**Calculated formation energies for crystals of two elements**

The table lists formation energies for 13 crystals of two elements, calculated with HSE06 in the unnamed code. The mean atomic mass in the table comes from the formula of each crystal rather than from the calculations.

| crystal | mean atomic mass (u) | formation energy (eV/atom) |
|---|---|---|
| PbTe (zinc blende) | 167.40 | -0.245 |
| SrTe (CsCl type) | 107.61 | -1.698 |
| TaC (rock salt) | 96.48 | -0.720 |
| BaO (CsCl type) | 76.66 | -2.238 |
| BaO (zinc blende) | 76.66 | -2.503 |
| CoGa (CsCl type) | 64.33 | -0.117 |
| TiCo (CsCl type) | 53.40 | -0.097 |
| Be5Au (F-43m) | 40.34 | -0.097 |
| NiSi2 (fluorite) | 38.29 | -0.357 |
| NaCl (zinc blende) | 29.22 | -1.869 |
| CaO (CsCl type) | 28.04 | -2.500 |
| LiH (CsCl type) | 3.97 | -0.208 |
| LiH (zinc blende) | 3.97 | -0.400 |

Among the 3 crystals that contain oxygen, the formation energy averages -2.414 eV/atom. For the remaining crystals, the average is -0.581 eV/atom. Sorting the crystals by mean atomic mass does not bring any clear order into their formation energies.